## Calculated longitudinal speed of sound, maximum zone-centre phonon frequency without LO shift, Debye temperature and elastic constant C33 of crystals of space group P3m1

This table summarizes calculated values of longitudinal speed of sound, maximum zone-centre phonon frequency without LO shift, Debye temperature and elastic constant C33 for 16 crystals of space group P3m1. Each value comes from MACE-MPA-0, as implemented in MACE.

| crystal | longitudinal speed of sound (km/s) | max. phonon at Γ, no LO shift (cm⁻¹) | elastic Debye temperature (K) | C33 (GPa) |
|---|---|---|---|---|
| Hg6TeSe2S3 | 2.8 | 241.8 | 146.49 | 73.2 |
| Cd4Te2SeS | 3.3 | 242.9 | 166.63 | 69.0 |
| Cd3HgTe2S2 | 3.2 | 245.9 | 162.41 | 65.4 |
| In3SbAsP | 3.8 | 292.9 | 203.78 | 84.8 |
| In8Sb3As3P2 | 3.8 | 315.4 | 205.25 | 90.5 |
| Al3NiRhIr | 5.7 | 316.3 | 392.51 | 356.9 |
| Mg2HgSeS2 | 4.0 | 324.4 | 210.34 | 78.1 |
| TaNbCo8Mo2 | 5.7 | 326.5 | 414.08 | 333.0 |
| HfWN | 4.4 | 398.3 | 272.37 | 389.5 |
| LaNdO3 | 4.9 | 433.4 | 311.25 | 134.9 |
| HfNbCrN3 | 6.5 | 503.2 | 512.22 | 362.9 |
| HfNbN | 5.4 | 532.1 | 375.07 | 346.2 |
| Y6AlGaN8 | 5.5 | 570.3 | 361.26 | 99.2 |
| TiNbN2 | 7.3 | 573.0 | 457.62 | 273.6 |
| YScGaN3 | 6.9 | 588.4 | 536.90 | 339.7 |
| Zr5Hf3N8 | 6.8 | 603.5 | 564.47 | 499.7 |

In terms of maximum zone-centre phonon frequency without LO shift, the table spans from Hg6TeSe2S3, at 241.8 cm⁻¹, up to Zr5Hf3N8, at 603.5 cm⁻¹. In most cases, a crystal with a higher Debye temperature than another also has a higher maximum zone-centre phonon frequency without LO shift. Not every pair follows this pattern. Although Al3NiRhIr has a higher Debye temperature than HfWN, 392.51 K versus 272.37 K, its maximum zone-centre phonon frequency without LO shift of 316.3 cm⁻¹ is lower than that of HfWN, which is 398.3 cm⁻¹. A second exception concerns TaNbCo8Mo2 and Y6AlGaN8. Although TaNbCo8Mo2 has the higher Debye temperature (414.08 K against 361.26 K), its maximum zone-centre phonon frequency without LO shift is lower than that of Y6AlGaN8 (326.5 cm⁻¹ against 570.3 cm⁻¹). Averaged over the 7 crystals that contain nitrogen, the maximum zone-centre phonon frequency without LO shift is 538.4 cm⁻¹, while the remaining crystals average 304.4 cm⁻¹.

A calculation of this type cannot tell us whether each crystal is possible to make. Some of those listed have only been described on paper.